Calculated values of maximum atomic spin moment and degree of spin polarisation near the Fermi level follow for 15 crystals that contain oxygen. Method: BLYP. Program: SIESTA. The structures had been relaxed beforehand with PBEsol.

| crystal | structure | max. spin moment of an atom (μB) | degree of spin polarisation (%) |
|---|---|---|---|
| TiVO4 | R-3m | 1.03 | 100.0 |
| TiVO4 | Cmmm | 0.92 | 99.4 |
| FeO | rock salt | 3.60 | 99.0 |
| LaScRuBiO6 | R3 | 0.69 | 95.9 |
| CrPbO4 | Cmmm | 1.92 | 95.4 |
| La2AlRuO6 | I4/m | 0.65 | 85.8 |
| NbVO4 | Cmmm | 1.48 | 81.1 |
| CaZrFe2O6 | R32 | 2.51 | 70.7 |
| ScGaCuO4 | R3m | 0.51 | 67.5 |
| CaZrRu2O6 | R32 | 0.70 | 53.8 |
| TiNbO4 | I-4m2 | 0.36 | 52.6 |
| Ca2FeNiO6 | P4/mmm | 2.59 | 36.0 |
| SrCaRu2O6 | Fm-3m | 1.11 | 4.4 |
| La2AlFeO6 | I4/m | 3.77 | 4.3 |
| BaSrRu2O6 | Fm-3m | 1.07 | 2.1 |

TiVO4 (R-3m) has the highest degree of spin polarisation near the Fermi level in the table, at 100.0 %, and BaSrRu2O6 the lowest, at 2.1 %. The maximum atomic spin moment and the degree of spin polarisation near the Fermi level appear unrelated across this table. LaScRuBiO6 (0.69 μB) and CaZrRu2O6 (0.70 μB) are close in maximum atomic spin moment, yet their degree of spin polarisation near the Fermi level values, 95.9 % and 53.8 %, differ clearly. Taking the 3 crystals that contain vanadium, the degree of spin polarisation near the Fermi level averages 93.5 %, against 55.6 % for the remainder.